For 6 crystals of space group I-4m2, the following table gives the band gaps as calculated with PW91 in GPAW. All calculations start from crystal structures relaxed with PBEsol. Unlike the other columns, the mean atomic mass needs no calculation: it comes straight from the formula.

\begin{tabular}{lrr}
\hline
crystal & band gap (eV) & mean atomic mass (u) \\
\hline
ZrCoNiSi2 & 0.0 & 53.0 \\
HfCoNiSi2 & 0.0 & 70.5 \\
TiCoNiSi2 & 0.0 & 44.3 \\
ZrHfSi2O8 & 4.8 & 37.8 \\
ZrTiO4 & 2.3 & 33.8 \\
Al2GaP3 & 1.6 & 36.1 \\
\hline
\end{tabular}

The 3 crystals that contain nickel have a mean band gap of 0.0 eV. The others average 2.9 eV. The mean atomic mass and the band gap mostly pull in opposite directions here: a higher mean atomic mass usually comes with a smaller band gap. Not all crystals follow this pattern. The mean atomic mass is higher for ZrHfSi2O8 (37.8 u) than for ZrTiO4 (33.8 u), whereas the band gap of ZrHfSi2O8 (4.8 eV) is larger than that of ZrTiO4 (2.3 eV). Band gaps calculated with PW91 are usually smaller than measured ones.